The mean nearest-neighbour distance and electron affinity of 14 films with (100) faces were calculated with PBE, using VASP 6.6.1, and are collected in the table.

| crystal | crystal structure | film | mean nearest-neighbour distance (Å) | electron affinity (eV) |
|---|---|---|---|---|
| Al2GaAs2P(100) | I-4m2 | 4.0 Å | 2.3699 | 3.66 |
| LaNbSi2O8(100) | I-4m2 | 10.4 Å | 1.7383 | 4.52 |
| Ga2InN3(100) | Cmc2_1 | 10.0 Å | 1.9539 | 4.90 |
| MgCd4TeS4(100) | I-4m2 | 8.6 Å | 2.5226 | 4.13 |
| GaIn2N3(100) | I-4m2 | 6.9 Å | 2.0370 | 4.72 |
| CdHg4Te5(100) | I-4m2 | 7.1 Å | 2.8283 | 4.23 |
| CaMg2Sn2S5(100) | I4/mmm | 4.0 Å | 2.5508 | 2.98 |
| Cd5TeSe4(100) | I-4m2 | 8.9 Å | 2.6561 | 4.32 |
| HfWO4(100) | P2_1 | 5.0 Å | 1.9857 | 4.45 |
| Mg3Zn2Sn3O8(100) | – | 8 Å, Sn at the surface | 2.0803 | 3.05 |
| GeO2(100) | rutile | 8.9 Å | 1.8716 | 6.39 |
| CsLiBr2(100) | P4/nmm | 15.7 Å | 2.8188 | 1.73 |
| AlGa2Sb2As(100) | Imm2 | 6.4 Å | 2.5903 | 4.65 |
| ZrTiO4(100) | P-42_1m | 7.2 Å | 1.9247 | 4.93 |

Where the mean nearest-neighbour distance is larger, the electron affinity is mostly smaller. The tendency does not hold for CdHg4Te5(100) and CaMg2Sn2S5(100). Although CdHg4Te5(100) has the larger mean nearest-neighbour distance of the two (2.8283 Å, 2.5508 Å), its electron affinity of 4.23 eV is larger than the 2.98 eV of CaMg2Sn2S5(100). Cd5TeSe4(100) and Mg3Zn2Sn3O8(100) are a further exception. Cd5TeSe4(100) has the larger mean nearest-neighbour distance (2.6561 Å against 2.0803 Å), yet its electron affinity of 4.32 eV is larger than that of Mg3Zn2Sn3O8(100), which is 3.05 eV. The largest mean nearest-neighbour distance belongs to CdHg4Te5(100) (2.8283 Å) and the smallest to LaNbSi2O8(100) (1.7383 Å). With almost equal mean nearest-neighbour distances, 2.8283 Å for CdHg4Te5(100) and 2.8188 Å for CsLiBr2(100), the two still differ clearly in electron affinity (4.23 eV, 1.73 eV).